# Table of band gap and effective electron mass for crystals of three elements

Calculations with revPBE+D3(BJ) in VASP gave the band gap and effective electron mass of 7 crystals of three elements shown in the table. All structures had been relaxed beforehand using PBE.

| crystal | structure | band gap (eV) | electron mass (mₑ) |
|---|---|---|---|
| Zn3CdS4 | P3m1 | 1.63 | 0.168 |
| Rb5CuSe3 | P-62m | 0.52 | 0.267 |
| Rb5AuSe3 | P-62m | 0.80 | 0.285 |
| Rb5AgSe3 | P-62m | 1.04 | 0.288 |
| Rb5NaSe3 | P-62m | 1.28 | 0.289 |
| Sr4P2O | I4/mmm | 1.28 | 0.301 |
| MgCu2O4 | I4_1/a | 0.58 | 2.432 |

Band gap: maximum 1.63 eV for Zn3CdS4, minimum 0.52 eV for Rb5CuSe3. The values of effective electron mass give no clear indication of band gap here. For Rb5AuSe3 and Rb5NaSe3, effective electron mass is nearly the same, 0.285 mₑ and 0.289 mₑ. Band gap, at 0.80 eV and 1.28 eV, is clearly different. Band gaps from revPBE+D3(BJ) generally underestimate measured values.